# Calculated mean nearest-neighbour distance and surface energy of films that contain tin

Using MACE at the MACE-MPA-0 level, we calculated the mean nearest-neighbour distance and surface energy of 14 films that contain tin. The table summarizes the results.

```json
[
  {"crystal": "SnBi(001)", "crystal structure": "Cmce", "film": "6.5 Å", "mean nearest-neighbour distance (Å)": 3.069, "surface energy (J/m²)": 0.222},
  {"crystal": "SnSb(100)", "crystal structure": "I-4m2", "film": "5.9 Å", "mean nearest-neighbour distance (Å)": 3.079, "surface energy (J/m²)": 0.235},
  {"crystal": "SnAs(001)", "crystal structure": "rock salt", "film": "14.3 Å", "mean nearest-neighbour distance (Å)": 2.820, "surface energy (J/m²)": 0.354},
  {"crystal": "AuSn4(001)", "crystal structure": "Ccce", "film": "6.4 Å", "mean nearest-neighbour distance (Å)": 2.775, "surface energy (J/m²)": 0.374},
  {"crystal": "CaSn(010)", "crystal structure": "Cmcm", "film": "17.2 Å", "mean nearest-neighbour distance (Å)": 3.136, "surface energy (J/m²)": 0.438},
  {"crystal": "InPdSn(11-20)", "crystal structure": "P3m1", "film": "8.6 Å", "mean nearest-neighbour distance (Å)": 2.679, "surface energy (J/m²)": 0.545},
  {"crystal": "Ag3Sn(100)", "crystal structure": "Pmmn", "film": "4.9 Å", "mean nearest-neighbour distance (Å)": 2.985, "surface energy (J/m²)": 0.554},
  {"crystal": "Ge3Sn2C(11-20)", "crystal structure": "P3m1", "film": "7.9 Å", "mean nearest-neighbour distance (Å)": 2.287, "surface energy (J/m²)": 0.589},
  {"crystal": "CuSn(11-20)", "crystal structure": "NiAs type", "film": "4.1 Å", "mean nearest-neighbour distance (Å)": 2.608, "surface energy (J/m²)": 0.657},
  {"crystal": "CdCu2Sn(11-20)", "crystal structure": "P-6m2", "film": "6.3 Å", "mean nearest-neighbour distance (Å)": 2.590, "surface energy (J/m²)": 0.676},
  {"crystal": "NiCu2Sn(100)", "crystal structure": "Ama2", "film": "4.3 Å", "mean nearest-neighbour distance (Å)": 2.566, "surface energy (J/m²)": 0.916},
  {"crystal": "VCo2Sn(110)", "crystal structure": "Heusler", "film": "4.2 Å", "mean nearest-neighbour distance (Å)": 2.389, "surface energy (J/m²)": 1.288},
  {"crystal": "SnO2(100)", "crystal structure": "Pbcn", "film": "9.5 Å", "mean nearest-neighbour distance (Å)": 2.035, "surface energy (J/m²)": 1.583},
  {"crystal": "HfNiSn(110)", "crystal structure": "half-Heusler", "film": "10.8 Å", "mean nearest-neighbour distance (Å)": 2.606, "surface energy (J/m²)": 1.644}
]
```

The highest surface energy belongs to HfNiSn(110) (1.644 J/m²), the lowest to SnBi(001) (0.222 J/m²). Crystals with a larger mean nearest-neighbour distance tend to have a lower surface energy.

The trend does not hold for HfNiSn(110) and Ge3Sn2C(11-20). Although the mean nearest-neighbour distance of HfNiSn(110) is larger (2.606 Å versus 2.287 Å), its surface energy, 1.644 J/m², is higher than that of Ge3Sn2C(11-20), 0.589 J/m². With similar mean nearest-neighbour distances of 2.590 Å and 2.606 Å, CdCu2Sn(11-20) and HfNiSn(110) still differ markedly in surface energy: 0.676 J/m² against 1.644 J/m².